**Transverse speed of sound and shear modulus across crystals of space group I4/mmm**

The table below has 14 crystals of space group I4/mmm in it. The columns are transverse speed of sound and shear modulus. None of it is measured. It all comes from PET-OMat-S runs in UPET 0.3.1.

| crystal | transverse speed of sound (km/s) | shear modulus (GPa) |
|---|---|---|
| ZnPb2Te2Se | 1.4 | 14.59 |
| K5Sr2Bi3 | 1.5 | 8.38 |
| InCuPd2 | 2.1 | 46.27 |
| FeP | 2.5 | 37.05 |
| AgRu3 | 2.9 | 99.89 |
| Co2Ni5Pt | 3.0 | 97.30 |
| Hf2RuN3 | 3.1 | 115.78 |
| Al3Fe4 | 3.3 | 63.38 |
| Hf5TiCr2N8 | 3.5 | 133.07 |
| Zr2Nb3N5 | 3.6 | 101.35 |
| Co4NiSi10 | 3.6 | 65.84 |
| Nb4CrN5 | 3.9 | 118.26 |
| ZrAl3 | 4.3 | 76.05 |
| Mn2Al | 4.4 | 130.23 |

Put the shear modulus next to the transverse speed of sound. Mostly, when one goes up, so does the other. The trend isn't perfect. Compare Hf2RuN3 with ZrAl3. Shear modulus: 115.78 GPa and 76.05 GPa. Transverse speed of sound: 3.1 km/s and 4.3 km/s. So Hf2RuN3 has the higher shear modulus, but its transverse speed of sound is lower. For the shear modulus, the two ends are Hf5TiCr2N8 at 133.07 GPa and K5Sr2Bi3 at 8.38 GPa.